The data set covers 9 crystals that contain copper. For each of them the bulk modulus, shear modulus, formation energy and Poisson's ratio were calculated in SevenNet with SevenNet-0, and the results are listed in the table.

\begin{tabular}{lrrrrr}
\hline
crystal & structure & bulk modulus (GPa) & shear modulus (GPa) & formation energy (eV/atom) & Poisson's ratio \\
\hline
Mg4CuS5 & I4/mmm & 69 & 33.36 & -1.11 & 0.2924 \\
LuCuO3 & cubic perovskite & 191 & 84.23 & -1.72 & 0.3077 \\
In2CuPSe2 & I-4m2 & 53 & 21.00 & -0.38 & 0.3252 \\
K2Na3CuSb2 & R3m & 16 & 6.37 & -0.38 & 0.3257 \\
AlGa2Cu3O6 & C2/m & 157 & 53.62 & -1.61 & 0.3470 \\
GaInCu2O4 & P-3m1 & 138 & 31.35 & -1.22 & 0.3944 \\
Zn2CdCuO4 & Pm & 117 & 25.45 & -1.06 & 0.3990 \\
Ta2Cu3Ag & P3m1 & 132 & 23.27 & 0.24 & 0.4165 \\
Hf2AlCu & P3m1 & 79 & 12.94 & -0.11 & 0.4224 \\
\hline
\end{tabular}

Looking at the shear modulus and the formation energy side by side, one tends to fall as the other rises: a higher shear modulus mostly comes with a lower formation energy. Set against K2Na3CuSb2, Ta2Cu3Ag breaks the pattern: with 23.27 GPa its shear modulus is higher than the 6.37 GPa of K2Na3CuSb2, but with 0.24 eV/atom its formation energy is higher than the -0.38 eV/atom of K2Na3CuSb2. The formation energy ranges from -1.72 eV/atom for LuCuO3 up to 0.24 eV/atom for Ta2Cu3Ag.